Mean nearest-neighbour distance and formation energy computed for crystals that contain titanium

For 12 crystals that contain titanium, mean nearest-neighbour distance and formation energy were calculated with LDA using CP2K 2026.2 and are tabulated below.

```
crystal      structure  mean nearest-neighbour distance (Å)  formation energy (eV/atom)
RbTi2PC           P4mm                                 2.32                      −0.428
TiC           P6_3/mmc                                 2.05                      −0.626
Zr3Ti3In2C2       Pmmm                                 2.32                      −0.626
CsTi2PC           P4mm                                 2.35                      −0.435
ZrTiN2           P-6m2                                 2.16                      −2.129
TiMnO3            Imma                                 1.95                      −2.646
Zr5TiN6           C2/m                                 2.21                      −2.231
ZrTiSi3Ge           C2                                 2.59                      −0.561
ZrTiN2              Cm                                 2.11                      −2.200
TiB2            P6/mmm                                 1.93                      −1.165
TiO2             Fd-3m                                 1.79                      −3.167
TiTe         NiAs type                                 2.75                      −0.703
```

Of all entries, TiTe has the largest mean nearest-neighbour distance and TiO2 the smallest mean nearest-neighbour distance, at 2.75 Å and 1.79 Å. In most cases a crystal with a larger mean nearest-neighbour distance also has a higher formation energy.

Compared with RbTi2PC, TiTe has the larger mean nearest-neighbour distance (2.75 Å against 2.32 Å), yet its formation energy of −0.703 eV/atom is lower than the −0.428 eV/atom of RbTi2PC. The tendency fails for Zr5TiN6 and TiC too: although the mean nearest-neighbour distance of Zr5TiN6 (2.21 Å) is larger than that of TiC (2.05 Å), its formation energy (−2.231 eV/atom) is lower than that of TiC (−0.626 eV/atom).

Calculations of this kind cannot tell whether each crystal can be made, and some of them exist only on paper.